We calculate the density and volume per atom of 11 crystals of space group Pmm2 with MACE-MPA-0, using MACE, and collect the results in the table below. Only the mean atomic mass derives from the formula itself, not from the calculations.

\begin{tabular}{lrrr}
\hline
crystal & mean atomic mass (u) & density (g/cm³) & volume per atom (Å³) \\
\hline
Ca2TiRuO6 & 33 & 4.466 & 12.1 \\
ZrTiGe2O6 & 38 & 4.571 & 13.8 \\
AlIn2BSb4 & 94 & 5.272 & 29.7 \\
BaSrTi2O6 & 42 & 5.383 & 12.9 \\
Ba2ScNbO6 & 51 & 5.759 & 14.7 \\
NbCrSiC & 46 & 6.302 & 12.2 \\
Co8SiGe3 & 60 & 8.669 & 11.5 \\
MnCoNi5Pd & 64 & 9.034 & 11.8 \\
Zr2HfTaNb4W4 & 137 & 11.992 & 19.0 \\
NiCu2Ir & 95 & 12.611 & 12.4 \\
Pt2WMo & 167 & 18.186 & 15.3 \\
\hline
\end{tabular}

The highest density belongs to Pt2WMo, with 18.186 g/cm³. At the other end, the density of Ca2TiRuO6 is lowest, with 4.466 g/cm³. The density mostly increases along with the mean atomic mass: a higher mean atomic mass usually comes with a higher density. AlIn2BSb4 departs from this trend: its mean atomic mass is higher than that of NbCrSiC (94 u against 46 u), yet its density is lower (5.272 g/cm³ against 6.302 g/cm³). Density is the mean atomic mass over the volume per atom. For AlIn2BSb4, the volume per atom of 29.7 Å³, against 12.2 Å³ for NbCrSiC, outweighs the heavier atoms, so AlIn2BSb4 is the less dense crystal.